The values in the table are the density and transverse speed of sound of 12 crystals of space group P-4m2 that contain nitrogen, each calculated with PBEsol in VASP 6.6.1.

| crystal | density (g/cm³) | transverse speed of sound (km/s) |
|---|---|---|
| Ni2NCl | 5.6 | 2.197 |
| Y3GaN4 | 5.1 | 2.462 |
| ScAlGa2N4 | 4.7 | 3.873 |
| NaHfCuN2 | 6.4 | 2.475 |
| LiAgPbN2 | 7.9 | 2.105 |
| GaAl3N4 | 4.0 | 5.365 |
| AlBN2 | 3.4 | 7.256 |
| Pd2NCl | 7.3 | 1.828 |
| ScInN2 | 5.3 | 2.900 |
| YAlN2 | 4.3 | 2.972 |
| Y2AlInN4 | 5.3 | 2.868 |
| In4Sb3N | 6.1 | 1.618 |

Crystals with a higher density mostly had a lower transverse speed of sound. Not every pair followed this tendency. NaHfCuN2 had the higher density (6.4 g/cm³ against 5.6 g/cm³ for Ni2NCl), yet its transverse speed of sound was higher: 2.475 km/s against 2.197 km/s. The density ranged from 3.4 g/cm³ for AlBN2 to 7.9 g/cm³ for LiAgPbN2. The 5 crystals that contain aluminium had a mean density of 4.3 g/cm³, the rest one of 6.2 g/cm³.